Ionisation energy, electron affinity and minimum direct gap of films with (010) faces that contain arsenic

The table below lists the ionisation energy, electron affinity and minimum direct gap of 11 films with (010) faces that contain arsenic, all calculated with HSE06 in VASP. Before these calculations, all structures were relaxed with r2SCAN.

\begin{tabular}{lrrrrr}
\hline
crystal & crystal structure & film & ionisation energy (eV) & electron affinity (eV) & minimum direct gap (eV) \\
\hline
FeAsSe(010) & P2\_1/c & 8.7 Å & 4.65 & 4.39 & 0.90 \\
RuAs4(010) & P2\_1/c & 7.6 Å & 5.06 & 4.64 & 0.42 \\
GaIn4Sb3As2(010) & Cm & 6.7 Å & 5.10 & 4.26 & 1.14 \\
GaIn3Sb2As2(010) & Cm & 8.8 Å & 5.11 & 3.74 & 1.38 \\
GaIn2SbAs2(010) & Cm & 8.6 Å & 5.14 & 3.58 & 1.56 \\
In3SbAsP(010) & Imm2 & 4.4 Å & 5.16 & 3.46 & 1.70 \\
Al5SbAs2P2(010) & Imm2 & 6.0 Å & 5.27 & 4.88 & 0.87 \\
Ga3In2As5(010) & Cm & 8.2 Å & 5.36 & 3.64 & 1.78 \\
Al3Sb2As(010) & Imm2 & 6.4 Å & 5.62 & 4.80 & 0.90 \\
Al3GaIn2As3P3(010) & Cm & 12.1 Å & 5.67 & 3.81 & 2.22 \\
Al4Sb2AsP(010) & Cm & 4.1 Å & 5.96 & 3.44 & 2.60 \\
\hline
\end{tabular}

The electron affinity and the minimum direct gap mostly pull in opposite directions here: a larger electron affinity usually comes with a smaller minimum direct gap. Al3GaIn2As3P3(010) goes against this: its electron affinity is larger than that of GaIn2SbAs2(010) (3.81 eV against 3.58 eV), yet its minimum direct gap is larger (2.22 eV against 1.56 eV). Looking down the minimum direct gap column, the largest value belongs to Al4Sb2AsP(010) (2.60 eV) and the smallest to RuAs4(010) (0.42 eV).